Calculated band gap and volume per atom of crystals with the zinc-blende structure

We ran PW91 calculations in VASP for 13 crystals with the zinc-blende structure. The table shows the resulting band gap and volume per atom.

\begin{tabular}{lrr}
\hline
crystal & band gap (eV) & volume per atom (Å³) \\
\hline
AlN & 3.3 & 10.6 \\
VN & 0.0 & 10.9 \\
NbN & 0.0 & 13.5 \\
TaN & 0.0 & 13.5 \\
ZrN & 0.0 & 15.4 \\
SnC & 0.6 & 16.6 \\
AlP & 1.6 & 20.8 \\
ZnTe & 1.1 & 29.5 \\
InAs & 0.0 & 29.6 \\
GaSb & 0.0 & 30.0 \\
GeSn & 0.0 & 30.2 \\
AlSb & 1.2 & 30.2 \\
InSb & 0.0 & 36.4 \\
\hline
\end{tabular}

In volume per atom, AlN sits at the bottom with 10.6 Å³. InSb sits at the top with 36.4 Å³. In this set, the band gap does not follow the volume per atom in any clear way.